Crystals with the rock-salt structure that contain nitrogen: shear modulus, longitudinal speed of sound, elastic constant C12 and mean nearest-neighbour distance

Values of shear modulus, longitudinal speed of sound, elastic constant C12 and mean nearest-neighbour distance for 6 crystals with the rock-salt structure that contain nitrogen follow. They were calculated with SevenNet-0 in SevenNet.

| crystal | shear modulus (GPa) | longitudinal speed of sound (km/s) | C12 (GPa) | mean nearest-neighbour distance (Å) |
|---|---|---|---|---|
| TiN | 144 | 9.566 | 122.0 | 2.127 |
| InN | 68 | 5.585 | 128.5 | 2.355 |
| ZrN | 102 | 7.493 | 160.5 | 2.308 |
| HfN | 93 | 5.438 | 175.7 | 2.269 |
| GaN | 98 | 7.266 | 215.5 | 2.139 |
| AlN | 150 | 10.774 | 235.0 | 2.032 |

Crystals with a higher longitudinal speed of sound mostly have a higher shear modulus. InN is an exception: its longitudinal speed of sound is higher than that of HfN (5.585 km/s against 5.438 km/s), yet its shear modulus is lower (68 GPa against 93 GPa). AlN has the highest shear modulus (150 GPa), InN the lowest shear modulus (68 GPa). In the series TiN 144 GPa, ZrN 102 GPa, HfN 93 GPa, one element moves down its group and the shear modulus falls at each step.